Calculated values of gap between filled and empty levels and maximum shift of a host atom follow for 10 point defects in crystals that contain oxygen. Method: PBEsol. Program: GPAW.

```
crystal    crystal structure                                     defect  gap between filled and empty levels (eV)  max. shift of a host atom (Å)
WMoO6                   P4cc                W vacancy, cell of 31 atoms                                       0.0                          0.197
RbMgBO3             P6_3/mmc               Mg vacancy, cell of 35 atoms                                       0.0                          0.556
SiGeSnO6                  P1           H interstitial, cell of 28 atoms                                       0.0                          0.387
YScTa2O8                  P2          Sc interstitial, cell of 25 atoms                                       0.0                          0.203
ZrO2                P4_2/nmc          Zr interstitial, cell of 25 atoms                                       1.3                          0.206
Zn4SiGeO8                I-4          Zn interstitial, cell of 29 atoms                                       1.4                          2.300
MnP2O6                 P-31m           O interstitial, cell of 28 atoms                                       2.0                          0.809
GeO2                  P3_221                O vacancy, cell of 26 atoms                                       3.3                          0.343
ZrHfO4                 P-4m2        Zr-on-Hf antisite, cell of 24 atoms                                       4.1                          0.019
Si3GeO8                   C2  O vacancy (site 1 of 4), cell of 23 atoms                                       4.4                          0.951
```

The gap between filled and empty levels and the maximum shift of a host atom appear unrelated across this table.